**Exercise on crystals of four elements: Debye temperature and minimum optical phonon frequency**

The table below lists the Debye temperature and minimum optical phonon frequency of 15 crystals of four elements, all calculated with PET-OMAD-S in UPET 0.3.1.

\begin{tabular}{lrr}
\hline
crystal & elastic Debye temperature (K) & min. optical phonon at Γ (cm⁻¹) \\
\hline
LaNi2B2C (I4/mmm) & 405.2 & 105 \\
ZnCd4Se2S3 (Imm2) & 218.8 & 35 \\
CaZn2SbN (Pmmm) & 344.7 & 71 \\
ScSbTe2S (Cm) & 187.2 & 45 \\
Ti2Pd3WGe3 (Amm2) & 334.0 & 93 \\
BeCdSi2As4 (I-4) & 348.3 & 71 \\
ZnCdHgTe3 (Cm) & 161.4 & 27 \\
Ge4SnSe4S (C2/m) & 272.5 & -77 \\
HfVWC2 (R3m) & 460.7 & 90 \\
MgCdHgS3 (P3m1) & 203.9 & 27 \\
ZnPbAsP (I2\_12\_12\_1) & 211.4 & 41 \\
HfWCN (P3m1) & 510.3 & 124 \\
Mg2HgC3N6 (C2/m) & 390.2 & 77 \\
Cd2Hg6SeS7 (Cm) & 161.4 & 15 \\
Al2In6AsP7 (P3m1) & 307.7 & 27 \\
\hline
\end{tabular}

No crystal in the table exceeds HfWCN in minimum optical phonon frequency (124 cm⁻¹), and none falls below Ge4SnSe4S (−77 cm⁻¹). Compare the Debye temperature with the minimum optical phonon frequency: where one is higher, the other is usually higher too. Ge4SnSe4S and ScSbTe2S go against this. The Debye temperature is higher for Ge4SnSe4S (272.5 K) than for ScSbTe2S (187.2 K), whereas the minimum optical phonon frequency of Ge4SnSe4S, −77 cm⁻¹, is lower than that of ScSbTe2S, 45 cm⁻¹. Before using a structure, check its phonon table. Any negative frequency there is an imaginary frequency, so the structure would not be stable in the form shown.